# Table of maximum atomic spin moment and maximum gap near the Fermi level for point defects in crystals that contain oxygen

The following table reports calculated maximum atomic spin moment and maximum gap near the Fermi level for 9 point defects in crystals that contain oxygen. The calculations were made with LDA, and Quantum ESPRESSO 7.5 was used throughout.

| crystal | crystal structure | defect | max. spin moment of an atom (μB) | max. gap near the Fermi level (eV) |
|---|---|---|---|---|
| LiNbO3 | R3c | Zr-doped, cell of 40 atoms | 0.08 | 3.416 |
| MgZnO2 | P3m1 | Cu-doped, cell of 36 atoms | 0.58 | 1.042 |
| BaAu2O4 | I4_1/a | Au vacancy, cell of 27 atoms | 0.38 | 1.365 |
| ZrHfTi2O8 | Pm | 12.5% N | 0.54 | 1.987 |
| TaNbO5 | Pmn2_1 | 5% N | 0.56 | 0.547 |
| NaLiNb2O6 | R3 | Li vacancy, cell of 39 atoms | 0.08 | 2.907 |
| La2O3 | C2/m | La vacancy, −2.4% biaxial strain in the (10-10) plane, cell of 29 atoms | 0.30 | 3.671 |
| SbPO5 | C2/c | F-doped, cell of 28 atoms | 0.13 | 1.998 |
| SiO2 | P3_221 | Sb-doped, cell of 27 atoms | 0.20 | 3.427 |

The maximum atomic spin moment generally decreases as the maximum gap near the Fermi level increases. Where the maximum gap near the Fermi level is larger, the maximum atomic spin moment is for the most part smaller. An exception is found in the La vacancy in La2O3 and the Li vacancy in NaLiNb2O6. The maximum gap near the Fermi level of the La vacancy in La2O3 is larger (3.671 eV against 2.907 eV), but its maximum atomic spin moment, at 0.30 μB, is larger than that of the Li vacancy in NaLiNb2O6, at 0.08 μB. With respect to maximum gap near the Fermi level, ZrHfTi2O8 with 12.5% N and F-doped SbPO5 are almost alike, at 1.987 eV and 1.998 eV. With respect to maximum atomic spin moment, they are not: 0.54 μB against 0.13 μB. The maximum gap near the Fermi level ranges from 0.547 eV for TaNbO5 with 5% N to 3.671 eV for the La vacancy in La2O3.